We calculate the formation energy, mean nearest-neighbour distance, minimum optical phonon frequency and maximum zone-centre phonon frequency without LO shift of 7 crystals that contain selenium with optB88-vdW, using CP2K, and collect the results in the table below.

```
crystal,structure,formation energy (eV/atom),mean nearest-neighbour distance (Å),min. optical phonon at Γ (cm⁻¹),"max. phonon at Γ, no LO shift (cm⁻¹)"
Al3AsSeS2,Cm,-0.50,2.3390,-264.49,447.25
Sc6TeSe5,P3m1,-1.49,2.7263,36.53,284.11
NbWSe2S2,P3m1,-0.94,2.5022,22.42,389.73
GeSeS,P2/m,-0.21,2.5140,78.41,323.75
ReSeS,R3m,-0.27,2.4562,159.56,351.76
Ti3Te5Se,R3,-0.88,2.6927,88.50,258.95
Cd4TeSeS2,P4mm,-0.55,2.6815,23.89,254.84
```

In most cases, the crystal with the larger mean nearest-neighbour distance has the lower maximum zone-centre phonon frequency without LO shift. The tendency does not hold for Sc6TeSe5 and Cd4TeSeS2. With a mean nearest-neighbour distance of 2.7263 Å, Sc6TeSe5 exceeds Cd4TeSeS2 (2.6815 Å) in this respect, but its maximum zone-centre phonon frequency without LO shift of 284.11 cm⁻¹ is higher than that of Cd4TeSeS2, which is 254.84 cm⁻¹. With 2.7263 Å, Sc6TeSe5 tops the table in mean nearest-neighbour distance, and Al3AsSeS2 comes last with 2.3390 Å. A negative frequency in this table stands for an imaginary mode and indicates that the crystal is not stable in the structure considered. These calculations leave open whether all the crystals can be made, since some of them are known only from theory.